For this table we took 7 crystals of space group Pm-3m and ran LDA calculations in GPAW 26.7.0 to get their density, volume per atom, Young's modulus and bulk modulus.

| crystal | density (g/cm³) | volume per atom (Å³) | Young's modulus (GPa) | bulk modulus (GPa) |
|---|---|---|---|---|
| Ca3AsN | 3.4 | 20.186 | 138.8 | 71.73 |
| Hg3PbF8 | 9.4 | 14.134 | 64.7 | 112.57 |
| Sc3InC | 4.9 | 17.628 | 217.8 | 113.58 |
| Ca3SbN | 4.0 | 21.457 | 133.6 | 68.56 |
| HfAg3C | 11.1 | 15.322 | 74.2 | 161.36 |
| Ca3BiN | 5.2 | 21.981 | 128.2 | 65.29 |
| Ca3PN | 2.8 | 19.707 | 141.8 | 74.12 |

Looking down the Young's modulus column, Sc3InC came out on top with 217.8 GPa, while Hg3PbF8 was at the other end with 64.7 GPa. When we lined up Young's modulus against density, the crystals with a higher Young's modulus mostly had a lower density, though not in every case. One exception was Sc3InC against Ca3AsN. Sc3InC had the higher Young's modulus (217.8 GPa against 138.8 GPa), yet its density was higher, 4.9 g/cm³ against 3.4 g/cm³. In the series Ca3PN 141.8 GPa, Ca3AsN 138.8 GPa, Ca3SbN 133.6 GPa, Ca3BiN 128.2 GPa, where only one element changed down a group, the Young's modulus went down each time.